### Point defects in crystals that contain phosphorus compared by change in volume per atom, distance to the site's neighbours and maximum gap near the Fermi level

For 11 point defects in crystals that contain phosphorus we calculated the change in volume per atom, distance to the site's neighbours and maximum gap near the Fermi level with PBE, using GPAW. The results are collected in the table below.

```
crystal      crystal structure                                                                defect  change in volume (%)  mean distance to neighbours (Å)  max. gap near the Fermi level (eV)
BaCa2AsP                  P4mm                                             S-doped, cell of 30 atoms                   0.0                             2.85                                1.61
Al2SbP                   P-4m2                                            Te-doped, cell of 32 atoms                  -0.3                             2.74                                0.57
Li2Zn2AsP                  R3m   S-doped, +1.2% biaxial strain in the (0001) plane, cell of 24 atoms                   0.4                             2.59                                0.58
Al2In3As3P2                R3m                                            Cd-doped, cell of 30 atoms                  -0.2                             2.57                                0.40
AlInAsP                     Pm                                            Ge-doped, cell of 24 atoms                   0.4                             2.56                                0.64
AlIn5P6                     Pm                                            Cd-doped, cell of 24 atoms                  -0.2                             2.55                                0.72
Al5As4P                   Imm2                                            Ge-doped, cell of 30 atoms                   0.4                             2.47                                1.09
NaLi2PS4                   I-4                                            As-doped, cell of 32 atoms                   1.1                             2.28                                0.94
MnP4                       P-1                                                              16.7% Fe                   0.4                             2.27                                0.26
Li3PS4                    Fmm2  Ge-doped, −0.75% biaxial strain in the (110) plane, cell of 32 atoms                   1.2                             2.23                                2.79
Na3BP2                  P2_1/c                                            Ge-doped, cell of 24 atoms                   1.6                             1.96                                1.36
```

The table shows an inverse tendency between change in volume per atom and distance to the site's neighbours. A larger change in volume per atom mostly comes with a smaller distance to the site's neighbours. A counterexample: S-doped Li2Zn2AsP (change in volume per atom 0.4 %, distance to the site's neighbours 2.59 Å) and Cd-doped AlIn5P6 (change in volume per atom -0.2 %, distance to the site's neighbours 2.55 Å). The change in volume per atom of S-doped Li2Zn2AsP is larger, yet its distance to the site's neighbours is larger.